Using the unnamed code with r2SCAN, the lattice parameter b and mean nearest-neighbour distance were calculated for 18 crystals of space group C222 that contain oxygen, and the results are collected below.

| crystal | b (Å) | mean nearest-neighbour distance (Å) |
|---|---|---|
| Sn9Pb3O16 | 12.4192 | 2.1322 |
| Zr3HfO8 | 10.6583 | 2.0673 |
| ZrHfMo2O8 | 10.4631 | 2.0274 |
| Zr3TiO8 | 10.4542 | 2.0124 |
| Zr2HfTiO8 | 10.4256 | 2.0103 |
| TiSn3O8 | 10.2025 | 2.0002 |
| ZrHfTi2O8 | 10.1253 | 1.9824 |
| Ti3SnO8 | 9.9198 | 1.9400 |
| Si3Sn9O16 | 11.9795 | 1.9132 |
| Zr2TiO6 | 10.3041 | 1.8747 |
| Hf2TiO6 | 10.2590 | 1.8667 |
| ZrHfSi2O8 | 9.8097 | 1.8260 |
| HfSi3O8 | 9.0119 | 1.7978 |
| ZrSi2O6 | 9.9081 | 1.6521 |
| Si2SnO6 | 9.5386 | 1.6450 |
| ZrSi4GeO12 | 9.3797 | 1.6369 |
| TiSi2O6 | 9.4055 | 1.6350 |
| Si2GeO6 | 9.0155 | 1.6218 |

The table shows a tendency for mean nearest-neighbour distance and lattice parameter b to increase together: where the mean nearest-neighbour distance is larger, the lattice parameter b is mostly larger. The tendency does not hold for Zr2HfTiO8 and Si3Sn9O16. Although Zr2HfTiO8 has a larger mean nearest-neighbour distance (2.0103 Å, against 1.9132 Å for Si3Sn9O16), its lattice parameter b of 10.4256 Å is smaller than the 11.9795 Å of Si3Sn9O16.